Crystals that contain indium compared by volume per atom and elastic constant C33

Calculations with PBEsol in Quantum ESPRESSO 7.5 give the volume per atom and elastic constant C33 shown here. The set holds 11 crystals that contain indium.

| crystal | structure | volume per atom (Å³) | C33 (GPa) |
|---|---|---|---|
| GaIn2As3 | I-4m2 | 26.340 | 87.4 |
| Ga2InSbAs2 | I-4m2 | 26.411 | 88.8 |
| YInS2 | R3m | 24.599 | 90.9 |
| AlIn3P4 | P-4m2 | 23.978 | 101.2 |
| GaIn2AsP2 | P3m1 | 24.523 | 132.2 |
| Sc2InN3 | I-4m2 | 14.592 | 166.9 |
| ScIn5N6 | P-4m2 | 15.191 | 169.5 |
| CuInS2 | R-3m | 22.334 | 226.6 |
| InAuS2 | R-3m | 23.443 | 248.3 |
| GaInO3 | R-3 | 11.123 | 270.5 |
| YSc2InN4 | P4/mmm | 12.401 | 348.4 |

Of all the crystals here, YSc2InN4 has the highest elastic constant C33. Its value is 348.4 GPa. The lowest elastic constant C33 is that of GaIn2As3, 87.4 GPa. Elastic constant C33 and volume per atom tend to move in opposite directions. Where the elastic constant C33 is higher, the volume per atom is mostly smaller. Not every crystal fits. InAuS2 has a higher elastic constant C33 than Sc2InN3 (248.3 GPa against 166.9 GPa), but a larger volume per atom (23.443 Å³ against 14.592 Å³). Group the crystals by whether they contain arsenic. There are 3 that do, with a mean elastic constant C33 of 102.8 GPa. The others have a mean of 202.8 GPa.